Minimum direct gap and formation energy of crystals of space group P-6m2: calculated values

The table lists the minimum direct gap and formation energy of 9 crystals of space group P-6m2, which I calculated with r2SCAN in GPAW 26.7.0. The mean atomic mass is taken from the formula and is not an output of the calculations.

```
crystal,mean atomic mass (u),minimum direct gap (eV),formation energy (eV/atom)
Al2GaInS6,43.09,0.688,-0.724
SrLi4CS,22.78,1.269,-0.234
Al2CO,20.49,2.495,-1.368
BaLiAs,73.06,0.964,-1.128
Ca3SeS2,43.89,3.014,-2.338
KCdHCO3,30.36,2.022,-1.320
Ca2PBr,47.76,1.783,-1.607
Mg4As2Se,46.58,1.168,-0.778
NaLiB2C2,12.60,1.521,-0.302
```

Of all entries, SrLi4CS shows the highest formation energy, at -0.234 eV/atom, while the lowest formation energy belongs to Ca3SeS2, at -2.338 eV/atom. Crystals with a higher formation energy mostly have a smaller minimum direct gap. One exception is NaLiB2C2: its formation energy is higher than that of BaLiAs (-0.302 eV/atom against -1.128 eV/atom), yet its minimum direct gap is larger (1.521 eV against 0.964 eV). SrLi4CS likewise does not follow the tendency when compared with Al2GaInS6. Its formation energy is higher (-0.234 eV/atom versus -0.724 eV/atom), but its minimum direct gap is larger (1.269 eV versus 0.688 eV). Averaged over the 3 crystals that contain lithium, the formation energy is -0.555 eV/atom, against -1.356 eV/atom for the rest.